# Elastic constant C12, transverse speed of sound, lattice parameter a and maximum atomic spin moment for a set of crystals with the rock-salt structure

For 7 crystals with the rock-salt structure, elastic constant C12, transverse speed of sound, lattice parameter a and maximum atomic spin moment were calculated with PBEsol using VASP 6.6.1. The results are given below.

| crystal | C12 (GPa) | transverse speed of sound (km/s) | a (Å) | max. spin moment of an atom (μB) |
|---|---|---|---|---|
| EuTe | 3.81 | 1.9 | 6.37 | 6.597 |
| EuSe | 7.30 | 2.2 | 5.96 | 6.567 |
| EuS | 9.69 | 2.6 | 5.71 | 6.530 |
| GdBi | 13.12 | 1.8 | 6.29 | 6.779 |
| GdAs | 20.89 | 2.6 | 5.81 | 6.795 |
| GdP | 23.13 | 2.9 | 5.65 | 6.799 |
| FeO | 157.82 | 2.8 | 4.25 | 3.604 |

The data show a tendency for transverse speed of sound to decrease as lattice parameter a increases: entries with a larger lattice parameter a mostly have a lower transverse speed of sound. The tendency does not hold for EuTe compared with GdBi. With lattice parameter a values of 6.37 Å and 6.29 Å, their transverse speeds of sound are 1.9 km/s and 1.8 km/s, so the transverse speed of sound of EuTe is higher. GdP has the highest transverse speed of sound, at 2.9 km/s. GdBi has the lowest, at 1.8 km/s. Going down the group in EuS 2.6 km/s, EuSe 2.2 km/s, EuTe 1.9 km/s, the transverse speed of sound becomes smaller each time.